Crystals of space group Pm-3: volume per atom and density

Below are the volume per atom and density of 9 crystals of space group Pm-3, all calculated in VASP 6.6.1 at the PBEsol level.

| crystal | volume per atom (Å³) | density (g/cm³) |
|---|---|---|
| Al7Mo | 15.76 | 3.75 |
| Zr6ZnNi | 19.39 | 7.19 |
| V6CoNi | 12.17 | 7.22 |
| Zr6ZnPd | 19.86 | 7.52 |
| Nb6AlSn | 17.57 | 8.31 |
| Nb6InSi | 17.19 | 8.46 |
| Zr6ZnPt | 19.72 | 8.50 |
| Nb6GaPt | 16.80 | 10.16 |
| Ta6SnPb | 18.47 | 15.86 |

The volume per atom is largest for Zr6ZnPd, at 19.86 Å³, and smallest for V6CoNi, at 12.17 Å³. The volume per atom does not follow the density in any clear way here. Density in g/cm³ equals 1.6605 times the mean atomic mass in u divided by the volume per atom in Å³. With density 7.19 g/cm³ for Zr6ZnNi and 7.22 g/cm³ for V6CoNi, the two are close, yet their volumes per atom differ clearly: 19.39 Å³ against 12.17 Å³.